The table below lists the maximum shift of a host atom and outward shift of the neighbours of 10 point defects in crystals that contain sodium, which I calculated with PBEsol in VASP.

```
crystal   crystal structure                                      defect  max. shift of a host atom (Å)  mean outward shift of neighbours (Å)
Na3SbO3               I-43m                Sb vacancy, cell of 27 atoms                           0.26                                   0.3
NaMnO2                  P-1                Mn vacancy, cell of 23 atoms                           0.67                                   0.2
Na2SO4                 Cmcm  Na vacancy (4-fold site), cell of 27 atoms                           0.12                                   0.1
Na3ClO                Pm-3m                Cl vacancy, cell of 39 atoms                           0.04                                   0.0
NaTaN2                 R-3m                Na vacancy, cell of 27 atoms                           0.07                                   0.0
NaAlSi               P4/nmm                Al vacancy, cell of 23 atoms                           0.06                                   0.0
NaLiPt4               F-43m                Na vacancy, cell of 23 atoms                           0.29                                  -0.1
Na4MgAu                I422         Au-on-Na antisite, cell of 24 atoms                           1.01                                  -0.1
Na2CdSn            P6_3/mmc                Na vacancy, cell of 31 atoms                           0.57                                  -0.2
Na3BiSe4              I-43m         Se-on-Bi antisite, cell of 32 atoms                           0.17                                  -0.2
```

The outward shifts of the neighbours show no clear dependence on the maximum shifts of a host atom in this table. Of the crystals in the table, the Au-on-Na antisite in Na4MgAu has the largest maximum shift of a host atom (1.01 Å) and the Cl vacancy in Na3ClO the smallest (0.04 Å).